Table of mean nearest-neighbour distance and surface energy for films that contain zinc

This table collects our Stillinger-Weber results for the mean nearest-neighbour distance and surface energy of 15 films that contain zinc. We run all calculations in LAMMPS.

| crystal | crystal structure | film | mean nearest-neighbour distance (Å) | surface energy (J/m²) |
|---|---|---|---|---|
| ZnHg2Te3(010) | Imm2 | 6.9 Å | 2.698 | 0.44 |
| HgZnTe2(110) | I-42d | 11.1 Å | 2.684 | 0.56 |
| ZnCd2Hg3Te3S3(010) | Cm | 13.0 Å | 2.532 | 0.58 |
| ZnHgTeSe(11-20) | P3m1 | 6.5 Å | 2.551 | 0.63 |
| ZnCdTeSe(11-20) | R3m | 6.3 Å | 2.564 | 0.64 |
| ZnHgSe2(11-20) | R3m | 10.4 Å | 2.499 | 0.69 |
| ZnTe(110) | zinc blende | 10.7 Å | 2.642 | 0.72 |
| Zn2SeS(010) | Pmc2_1 | 20.5 Å | 2.385 | 0.86 |
| Zn2CdSe3(11-20) | P3m1 | 8.2 Å | 2.477 | 0.86 |
| Zn4CdSe5(11-20) | R3m | 8.1 Å | 2.467 | 0.89 |
| ZnSe(11-20) | R3m | 10.0 Å | 2.454 | 0.95 |
| CdZnS2(11-20) | P3m1 | 8.0 Å | 2.385 | 1.01 |
| Zn5Se2S3(11-20) | R3m | 7.7 Å | 2.369 | 1.07 |
| Zn3CdS4(11-20) | P3m1 | 9.8 Å | 2.357 | 1.08 |
| Zn4SeS3(010) | Cm | 9.8 Å | 2.363 | 1.10 |

In most cases, a larger mean nearest-neighbour distance goes with a lower surface energy. ZnTe(110) and ZnCd2Hg3Te3S3(010) go against this tendency. The mean nearest-neighbour distance of ZnTe(110) is larger (2.642 Å against 2.532 Å), yet its surface energy is higher (0.72 J/m² against 0.58 J/m²). The mean nearest-neighbour distance is largest for ZnHg2Te3(010), at 2.698 Å, and smallest for Zn3CdS4(11-20), at 2.357 Å.